## Formation energy, density and mean nearest-neighbour distance of crystals that contain tungsten

Below you'll find the formation energy, density and mean nearest-neighbour distance of 15 crystals that contain tungsten. Everything was calculated in MACE at the MACE-MPA-0 level. The mean atomic mass is fixed by the formula alone and isn't an output of the calculations.

| crystal | structure | formation energy (eV/atom) | mean atomic mass (u) | density (g/cm³) | mean nearest-neighbour distance (Å) |
|---|---|---|---|---|---|
| Nb3Ni4WSi4 | Pm | -0.641 | 67 | 8.4 | 2.4053 |
| ZrWS2 | Pmm2 | -0.787 | 85 | 8.8 | 2.5267 |
| Zr3NbW2N6 | Cm | -0.918 | 68 | 9.8 | 2.2162 |
| NbWSiC | R3m | -0.203 | 79 | 9.8 | 2.2769 |
| VWN2 | P3m1 | -0.526 | 66 | 10.1 | 1.8720 |
| Ta2WMoP4 | Pmm2 | -0.676 | 96 | 10.8 | 2.4574 |
| WMoSb2 | P-6m2 | 0.482 | 131 | 11.1 | 2.7178 |
| CoWSi | P3_112 | -0.139 | 90 | 11.9 | 2.4950 |
| HfWC2 | P4/mmm | -0.416 | 97 | 14.1 | 2.2422 |
| MnW | Cmmm | 0.102 | 119 | 14.2 | 2.5903 |
| TiW2 | CdI2 type | -0.080 | 139 | 14.3 | 2.7346 |
| Hf4W2BN | P-3m1 | -0.347 | 138 | 14.3 | 2.4461 |
| Hf2W3N5 | I4/mmm | -0.726 | 98 | 14.6 | 2.1690 |
| Au6Pt6WMo3 | I4mm | 0.222 | 176 | 17.5 | 2.7996 |
| Ta3W4 | I4mm | 0.274 | 183 | 17.5 | 2.7133 |

Roughly speaking, crystals with a higher mean atomic mass tend to have a larger mean nearest-neighbour distance too. One exception is Hf2W3N5 against Nb3Ni4WSi4: Hf2W3N5 has the higher mean atomic mass (98 u versus 67 u), but its mean nearest-neighbour distance is smaller, 2.1690 Å versus 2.4053 Å. There's a further exception with ZrWS2 and HfWC2. The mean atomic mass of HfWC2 (97 u) is higher than that of ZrWS2 (85 u), and yet the mean nearest-neighbour distance of HfWC2, 2.2422 Å, is smaller than that of ZrWS2, 2.5267 Å. The range of mean nearest-neighbour distance runs from 1.8720 Å for VWN2 up to 2.7996 Å for Au6Pt6WMo3.